Computed maximum gap near the Fermi level and defect formation energy for point defects in crystals that contain arsenic

For 8 point defects in crystals that contain arsenic, the maximum gap near the Fermi level and defect formation energy given below were calculated at the PBEsol level using CP2K.

```
crystal      crystal structure                                                     defect  max. gap near the Fermi level (eV)  defect formation energy (eV)
Al3Ga2InAs6                 Cm          In-on-Al antisite (site 3 of 3), cell of 24 atoms                               0.529                         0.608
B6As                      R-3m           As-on-B antisite (next to 6 B), cell of 56 atoms                               1.216                         4.460
Al2GaAs3                  P3m1                 Al vacancy (site 2 of 2), cell of 23 atoms                               0.813                         3.405
Al6GaAs6P                   Cm                 Al vacancy (site 6 of 6), cell of 27 atoms                               1.200                         4.083
LiAsSe2                   C2/m                               Li vacancy, cell of 31 atoms                               0.210                         2.901
KSnAs                   P6_3mc                           O interstitial, cell of 25 atoms                               0.271                        −2.345
Al2AsP                     R3m  P-on-Al antisite (next to 1 As and 3 P), cell of 28 atoms                               0.662                         2.770
AlGa4As4P                   Cm                 Ga vacancy (site 1 of 4), cell of 29 atoms                               0.831                         3.073
```

Crystals with a larger maximum gap near the Fermi level tend to have a higher defect formation energy as well. The tendency does not hold for the In-on-Al antisite in Al3Ga2InAs6 and the Li vacancy in LiAsSe2. Although the In-on-Al antisite in Al3Ga2InAs6 has a larger maximum gap near the Fermi level (0.529 eV, against 0.210 eV for the Li vacancy in LiAsSe2), its defect formation energy of 0.608 eV is lower than the 2.901 eV of the Li vacancy in LiAsSe2. In terms of defect formation energy, the As-on-B antisite in B6As (4.460 eV) and the O interstitial in KSnAs (−2.345 eV) mark the two ends of the range. Each defect is taken to be neutral, and the reference for exchanged atoms is the pure elements.